## Table of maximum shift of a host atom and defect formation energy for aluminium vacancies in crystals that contain arsenic

Here we collect the maximum shift of a host atom and defect formation energy of 12 aluminium vacancies in crystals that contain arsenic. The values come from calculations with SevenNet-l3i5, run in SevenNet 0.13.0.

```
crystal	crystal structure	defect	max. shift of a host atom (Å)	defect formation energy (eV)
AlIn2AsP2	Imm2	Al vacancy, cell of 29 atoms	0.2	3.21
GaAl3As4	P-43m	Al vacancy, cell of 31 atoms	0.2	2.42
Al3As2P	I-4m2	Al vacancy (next to 4 As), cell of 29 atoms	0.2	2.44
Al3Ga2As5	R3m	Al vacancy (site 3 of 3), cell of 29 atoms	0.2	2.70
Al5GaAs6	Pmm2	Al vacancy (site 1 of 3), cell of 23 atoms	0.3	2.61
GaAlAs2	Cm	Al vacancy (site 2 of 3), cell of 23 atoms	0.3	2.49
AlBAs2	I2_12_12_1	Al vacancy (site 2 of 2), cell of 31 atoms	0.3	1.69
Al2AsP	R3m	Al vacancy (next to 1 As and 3 P), cell of 27 atoms	0.3	3.21
Al5GaAs5P	P3m1	Al vacancy (site 5 of 5), cell of 35 atoms	1.5	0.83
Al2GaIn3As6	P3m1	Al vacancy (site 2 of 2), cell of 35 atoms	1.9	2.61
Al2In2As3P	R3m	Al vacancy (next to 1 As and 3 P), cell of 31 atoms	2.1	2.78
Al2In2AsP3	Pm	Al vacancy (next to 1 As and 3 P), cell of 31 atoms	2.1	2.38
```

In this set, the defect formation energy does not follow the maximum shift of a host atom in any clear way. Only neutral defects are considered. The energies are for atoms exchanged with the pure elements.